# Crystals of space group P3m1 and their calculated band gap, elastic constant C44, mean nearest-neighbour distance and elastic constant C33

We list below the band gap, elastic constant C44, mean nearest-neighbour distance and elastic constant C33 of 15 crystals of space group P3m1. None of these numbers is measured: all come from rev-vdW-DF2 calculations run in VASP.

| crystal | band gap (eV) | C44 (GPa) | mean nearest-neighbour distance (Å) | C33 (GPa) |
|---|---|---|---|---|
| Ge3Te2Se | 0.57 | 31.95 | 2.7963 | 43.10 |
| CdPb2Br6 | 2.19 | 6.31 | 2.9743 | 19.50 |
| HgGeSe | 0.00 | 10.66 | 2.7806 | 19.20 |
| SrIBr | 3.87 | 5.26 | 3.1360 | 14.89 |
| AlGePS | 0.81 | 10.70 | 2.3420 | 32.24 |
| CdPb2I6 | 1.87 | 6.09 | 3.1728 | 20.16 |
| Ag2PbSbI | 0.38 | 3.66 | 2.8739 | 44.19 |
| CdPb2Cl6 | 2.66 | 7.97 | 2.8347 | 19.41 |
| Hf2Se3S | 0.33 | 11.87 | 2.6300 | 39.77 |
| NbWSe2S2 | 0.00 | 12.69 | 2.4925 | 57.11 |
| SnIBr | 1.84 | 7.36 | 3.0799 | 19.36 |
| GeIBr | 2.05 | 7.37 | 2.9030 | 22.50 |
| HfSnS4 | 1.05 | 7.79 | 2.5665 | 33.55 |
| CdIBr | 1.96 | 5.42 | 2.8920 | 21.43 |
| PbIBr | 2.28 | 7.11 | 3.1265 | 18.08 |

As a rule of thumb, a higher elastic constant C44 goes with a smaller mean nearest-neighbour distance in this table, with some exceptions. One exception: PbIBr has a higher elastic constant C44 than Ag2PbSbI (7.11 GPa against 3.66 GPa), while its mean nearest-neighbour distance is larger (3.1265 Å against 2.8739 Å). A further exception is found for Ge3Te2Se and AlGePS. The elastic constant C44 of Ge3Te2Se is higher (31.95 GPa against 10.70 GPa), but its mean nearest-neighbour distance of 2.7963 Å is larger than the 2.3420 Å of AlGePS.